## Computed band gap and maximum atomic spin moment of crystals of space group C2/m that contain oxygen

The table lists the band gap and maximum atomic spin moment of 12 crystals of space group C2/m that contain oxygen, calculated with r2SCAN in the unnamed code. Structural relaxation had been carried out with PBEsol before the present calculations. The mean atomic mass is not a calculated result but follows directly from the chemical formula.

| crystal | band gap (eV) | mean atomic mass (u) | max. spin moment of an atom (μB) |
|---|---|---|---|
| EuGaO3 | 0.4 | 54 | 5.954 |
| Mn2P2O7 | 2.8 | 26 | 4.197 |
| Mg3MnO4 | 2.5 | 24 | 4.160 |
| Li2FeCoO4 | 0.6 | 24 | 3.899 |
| LuScMn4O8 | 0.0 | 41 | 3.675 |
| MnCuO2 | 0.2 | 38 | 3.317 |
| Ca2Mn3O8 | 1.9 | 29 | 2.524 |
| Ca2Ti2MnO8 | 2.7 | 28 | 2.503 |
| BaMoP2O8 | 0.0 | 35 | 1.071 |
| Hf3VO8 | 0.4 | 60 | 0.826 |
| Na2Cu2TeO6 | 1.6 | 36 | 0.650 |
| Na2IrO3 | 0.0 | 48 | 0.451 |

Crystals with a larger band gap tend to have a lower mean atomic mass. The trend does not hold for EuGaO3 and BaMoP2O8. Although the band gap of EuGaO3 is larger (0.4 eV compared with 0.0 eV), its mean atomic mass is higher, at 54 u against 35 u. The 6 crystals that contain manganese have a mean band gap of 1.7 eV, compared with 0.5 eV for the others.